The table below gives the gap between filled and empty levels and defect formation energy of 15 point defects in crystals that contain oxygen, calculated with PBEsol in VASP 6.6.1.

```
crystal    crystal structure                                               defect  gap between filled and empty levels (eV)  defect formation energy (eV)
CaV2O6                  C2/m                     H interstitial, cell of 28 atoms                                      0.16                         −0.04
WO3                ReO3 type                          W vacancy, cell of 31 atoms                                      0.00                         18.58
Ta3NbO10                  Pm           O vacancy (site 8 of 10), cell of 27 atoms                                      0.22                          5.94
Cu8SO3                 P-42m     S-on-Cu antisite (next to 2 O), cell of 24 atoms                                      0.00                          1.02
MgTi2NiO6                 R3                  Ti-on-Ni antisite, cell of 40 atoms                                      0.00                         −4.69
TaAlO4                  P2/c  O vacancy (next to 1 Al and 2 Ta), cell of 23 atoms                                      0.97                          6.33
MgZnO2                 P-4m2                         Zn vacancy, cell of 31 atoms                                      0.00                          6.11
KLaTi2O6              P4/mmm                    Li interstitial, cell of 41 atoms                                      0.00                          0.61
Mg2ZnCdO4                 Pm                    Cd interstitial, cell of 33 atoms                                      0.78                          2.98
Mg4ZnO5                 I4/m  O vacancy (next to 4 Mg and 2 Zn), cell of 39 atoms                                      2.21                          5.70
Si2GeO6                   C2                     H interstitial, cell of 37 atoms                                      0.54                          1.74
ZnCr2O4               spinel                         Zn vacancy, cell of 27 atoms                                      0.00                          2.11
BaTi2PbO6               I4mm           O vacancy (next to 1 Ti), cell of 29 atoms                                      0.00                          5.05
Sr2PbO4                 Pbam                         Sr vacancy, cell of 27 atoms                                      0.00                          8.72
Li2VAlO4                Pmmn                   Li-on-V antisite, cell of 32 atoms                                      0.00                         −1.92
```

At 18.58 eV, the defect formation energy of the W vacancy in WO3 is the highest in the table. The defect formation energy of the Ti-on-Ni antisite in MgTi2NiO6, at −4.69 eV, is the lowest. Within this set of crystals, the defect formation energy cannot be read off from the gap between filled and empty levels. All defects are taken to be neutral, with energies referred to exchange of atoms with the pure elements.